For 9 sheets that contain sulfur, the ionisation energy, layer spacing, electron affinity and mean nearest-neighbour distance were calculated with rev-vdW-DF2 in VASP and are given in the table.

```
crystal                   form  ionisation energy (eV)  layer spacing (Å)  electron affinity (eV)  mean nearest-neighbour distance (Å)
W2SeS3                2 layers                     5.1             6.3404                   3.868                                 2.43
Ge4Te2SeS             2 layers                     4.6            11.3558                   4.000                                 2.58
CdSnP2S6              3 layers                     5.8             6.4555                   4.274                                 2.20
Bi2Sb2Te5S            2 layers                     5.2            10.1854                   4.738                                 2.99
MnBi2S4               2 layers                     5.7            12.3626                   4.886                                 2.67
PtSeS                 3 layers                     5.4             5.0007                   5.030                                 2.46
PtSn2S6               2 layers                     6.5             5.6613                   5.054                                 2.48
PtSnS4                3 layers                     6.2             5.5657                   5.309                                 2.44
Bi2S3       parallel, S over S                     6.5            10.1996                   5.512                                 2.79
```

A similar electron affinity does not imply a similar ionisation energy: PtSeS and PtSn2S6 have 5.030 eV and 5.054 eV but 5.4 eV and 6.5 eV. The ionisation energy mostly increases along with the electron affinity. An exception is PtSeS: its electron affinity is larger than that of CdSnP2S6 (5.030 eV against 4.274 eV), yet its ionisation energy is lower (5.4 eV against 5.8 eV). The 3 crystals that contain selenium have a mean ionisation energy of 5.0 eV, the others one of 6.0 eV.